None of the numbers below were measured. The Young's modulus, volume per atom, longitudinal speed of sound and elastic constant C44 of these 7 crystals that contain palladium were calculated with SevenNet-0 in SevenNet 0.13.0.

```
crystal	structure	Young's modulus (GPa)	volume per atom (Å³)	longitudinal speed of sound (km/s)	C44 (GPa)
La2PdPtBi2	R3m	63.23	28.276	3.22	26.9
PdTe2	Pa-3	19.24	24.968	3.13	7.0
AlInPd	half-Heusler	36.89	19.997	3.97	12.6
PdAs2	Pa-3	37.77	18.875	4.15	12.1
In2NiAuPd2	P3m1	33.68	16.752	3.50	6.9
FePd3	Cu3Au type	130.14	14.818	4.61	75.3
Co6PdPt	P4/mmm	131.54	12.110	4.44	64.3
```

Co6PdPt has the highest Young's modulus in the table, at 131.54 GPa, and PdTe2 the lowest, at 19.24 GPa. There is a clear tendency here for a higher elastic constant C44 to come with a higher Young's modulus. PdTe2 and In2NiAuPd2 go against this trend. PdTe2 has the higher elastic constant C44 (7.0 GPa against 6.9 GPa), yet its Young's modulus is lower, at 19.24 GPa against 33.68 GPa.